# Calculated mean nearest-neighbour distance, Debye temperature and elastic constant C44 for crystals of space group P3m1

I ran PET-MAD-S 1.6 calculations in UPET on 11 crystals of space group P3m1, and the table below collects their mean nearest-neighbour distance, Debye temperature and elastic constant C44. The mean atomic mass is not a calculated result. It follows directly from the formula.

```
crystal      mean atomic mass (u)  mean nearest-neighbour distance (Å)  elastic Debye temperature (K)  C44 (GPa)
Cd5HgTe4Se2                   119                                 2.75                            140       8.25
Cd3HgTe2S2                    107                                 2.63                            149       7.60
GeSn2Te2Se                    107                                 2.91                            185      26.13
Mg6Se5S                        48                                 2.54                            270      15.63
Zn8Se3S5                       58                                 2.36                            320      27.50
Si3Ge2Sn                       58                                 2.43                            360      35.18
Ga2AsP                         61                                 2.39                            365      36.83
WMoC                           97                                 2.11                            446     112.98
GaAlP2                         40                                 2.36                            471      40.29
ZrHfTiN3                       60                                 2.21                            586     177.59
Sc3Al3Ga2N8                    29                                 1.95                            618      56.28
```

The Debye temperature and the elastic constant C44 tend to rise together in this table. Compare Cd3HgTe2S2 with Cd5HgTe4Se2: Cd3HgTe2S2 has the higher Debye temperature (149 K versus 140 K), but an elastic constant C44 (7.60 GPa) that is lower than that of Cd5HgTe4Se2 (8.25 GPa). The highest Debye temperature in the table belongs to Sc3Al3Ga2N8, at 618 K, and the lowest to Cd5HgTe4Se2, at 140 K. The 3 crystals that contain tellurium have a mean Debye temperature of 158 K. The others average 430 K.